The lattice parameter a, formation energy and minimum direct gap of 12 crystals of space group Fm-3m that contain oxygen were computed in VASP 6.6.1 at the r2SCAN level and are listed here.

```
crystal    a (Å)  formation energy (eV/atom)  minimum direct gap (eV)
WMoO6      7.601                      -2.140                      0.5
Na2NbVO6   7.660                      -2.574                      0.9
Li2NbVO6   7.620                      -2.491                      0.9
CaGe2PbO6  7.591                      -1.982                      1.0
KHf2BiO6   8.185                      -2.819                      1.4
ZrTiGe2O6  7.961                      -2.172                      2.0
LaTaPb2O6  8.619                      -2.419                      2.1
Ba2CaMoO6  8.403                      -2.991                      2.5
SrPb2TeO6  8.482                      -1.648                      2.6
NaLaZr2O6  8.240                      -3.388                      3.2
Ba2ScNbO6  8.245                      -3.473                      3.2
SrCaZr2O6  8.266                      -3.524                      3.9
```

Where the lattice parameter a is larger, the minimum direct gap is usually larger too. Compare LaTaPb2O6 with NaLaZr2O6: the lattice parameter a is 8.619 Å against 8.240 Å, while the minimum direct gap is 2.1 eV against 3.2 eV, so LaTaPb2O6 has the smaller minimum direct gap despite the larger lattice parameter a. The comparison of Ba2CaMoO6 with Ba2ScNbO6 gives one more exception. Although Ba2CaMoO6 has the larger lattice parameter a (8.403 Å against 8.245 Å), its minimum direct gap is smaller than that of Ba2ScNbO6 (2.5 eV against 3.2 eV). Of all entries, LaTaPb2O6 reaches the largest lattice parameter a (8.619 Å) and CaGe2PbO6 the smallest (7.591 Å).